# Table of bulk modulus, maximum zone-centre phonon frequency without LO shift and minimum direct gap for crystals of three elements

The data cover 13 crystals of three elements. Their bulk modulus, maximum zone-centre phonon frequency without LO shift and minimum direct gap were computed in VASP at the PBE level. The column with the mean atomic mass comes from the formula alone.

```
crystal	structure	mean atomic mass (u)	bulk modulus (GPa)	max. phonon at Γ, no LO shift (cm⁻¹)	minimum direct gap (eV)
Li3NO4	Pnma	12.4	74.83	1024.7	5.376
Mg3ZnO4	Cmmm	25.3	155.42	546.3	3.202
HfNF	P-1	70.5	106.07	849.5	2.988
Mg2SnO4	Pbam	33.0	130.65	661.1	2.727
Cs4SnS4	P-43m	86.5	11.08	306.3	2.170
KBiS2	R-3m	78.0	38.21	243.7	1.772
Y2Te2S	P-6m2	93.0	47.39	319.6	1.518
Zn2SeS	P-4m2	60.4	63.60	270.8	1.482
Al3InAs4	P-43m	61.9	62.35	351.4	1.148
Al3BAs4	P-43m	48.9	77.12	509.2	1.102
InAlN2	Pmn2_1	42.5	152.08	703.8	0.997
Pb4Se3S	Pm-3m	137.2	47.60	87.7	0.324
Cs2SnI6	Fm-3m	127.3	6.95	150.0	0.263
```

The highest bulk modulus in the table belongs to Mg3ZnO4, at 155.42 GPa. The lowest belongs to Cs2SnI6, at 6.95 GPa. The mean atomic mass and the bulk modulus tend to move in opposite directions. Where the mean atomic mass is higher, the bulk modulus is mostly lower. InAlN2 and Li3NO4 go against this tendency. InAlN2 has the higher mean atomic mass of the two (42.5 u against 12.4 u). Yet its bulk modulus is higher (152.08 GPa against 74.83 GPa). Split the table by whether the crystals contain oxygen. The 3 that do have a mean bulk modulus of 120.30 GPa. The others average 61.25 GPa.